## Calculated values of formation energy, bulk modulus, volume per atom and density for crystals that contain phosphorus

Here I collect 19 crystals that contain phosphorus and give their formation energy, bulk modulus, volume per atom and density, each calculated with SevenNet-0 using SevenNet.

```
crystal	structure	formation energy (eV/atom)	bulk modulus (GPa)	volume per atom (Å³)	density (g/cm³)
TaNbMoP3	R3	-0.82	186.3	15.53	8.2
LaErAsP	R3m	-1.56	74.0	25.68	6.7
ScMnNi2P2	Pmn2_1	-0.90	142.9	12.77	6.1
MoP2	C2/m	-0.60	174.2	14.69	6.0
In6BiSbAs2P2	C2	-0.13	41.0	31.12	5.5
Sr5Sb2PO12	P-1	-2.22	108.1	13.82	5.4
In6As5P	Cm	-0.23	43.4	28.98	5.2
Ca3Ag3AsP2	P-6	-0.76	63.8	20.74	5.2
Ga2In4As5P	C2	-0.26	47.7	26.97	5.2
In5As3P2	R3m	-0.22	47.0	28.17	5.1
Ga4InSb2P3	Cm	-0.23	51.6	25.01	4.8
GaIn6P7	R3m	-0.23	57.5	25.62	4.5
AlGa2PN2	I-4m2	-0.51	108.8	14.19	4.4
AlIn5P6	Pm	-0.28	59.0	25.42	4.3
AlGaIn3P5	Imm2	-0.33	64.6	24.02	4.1
Al4In4P7N	Cm	-0.36	71.1	22.04	3.8
SrLi2MgP2O8	P-3	-2.67	85.2	11.07	3.4
Al4As3P	Cm	-0.53	76.6	22.79	3.3
Al6Ga2SbP7	Cm	-0.52	78.3	21.69	3.1
```

The highest bulk modulus in the table belongs to TaNbMoP3, at 186.3 GPa, and the lowest to In6BiSbAs2P2, at 41.0 GPa. A higher bulk modulus usually goes with a smaller volume per atom here. TaNbMoP3 and SrLi2MgP2O8 go against this: with 186.3 GPa against 85.2 GPa, TaNbMoP3 has the higher bulk modulus, while its volume per atom (15.53 Å³) is larger than that of SrLi2MgP2O8 (11.07 Å³). The mean bulk modulus is 53.7 GPa for the 9 crystals that contain indium and 109.8 GPa for all other crystals here.